## Minimum direct gaps of crystals of space group R3m

Tabulated are calculated minimum direct gaps (PBE, CP2K 2026.2) for 8 crystals of space group R3m. All crystal structures had been relaxed with rev-vdW-DF2 prior to these calculations. The mean atomic mass is not a calculated result but follows from the formula.

| crystal | minimum direct gap (eV) | mean atomic mass (u) |
|---|---|---|
| LaAgNCl | 2.40 | 74 |
| AgBiNCl | 1.28 | 92 |
| AgSbNCl | 1.11 | 70 |
| Zn3GeO4 | 0.80 | 42 |
| Ge4SnTe4S | 0.61 | 95 |
| GeSb2Se4 | 0.42 | 90 |
| GeSb2Te3Se | 0.31 | 111 |
| SnBiSbTe4 | 0.21 | 137 |

Mean atomic mass and minimum direct gap tend to move in opposite directions across the table. The trend does not hold for LaAgNCl and Zn3GeO4: with a higher mean atomic mass (74 u against 42 u), LaAgNCl has a larger minimum direct gap (2.40 eV against 0.80 eV). The minimum direct gap is largest for LaAgNCl, at 2.40 eV, and smallest for SnBiSbTe4, at 0.21 eV. Averaged over the 3 crystals that contain chlorine, the minimum direct gap is 1.60 eV. The remaining crystals average 0.47 eV.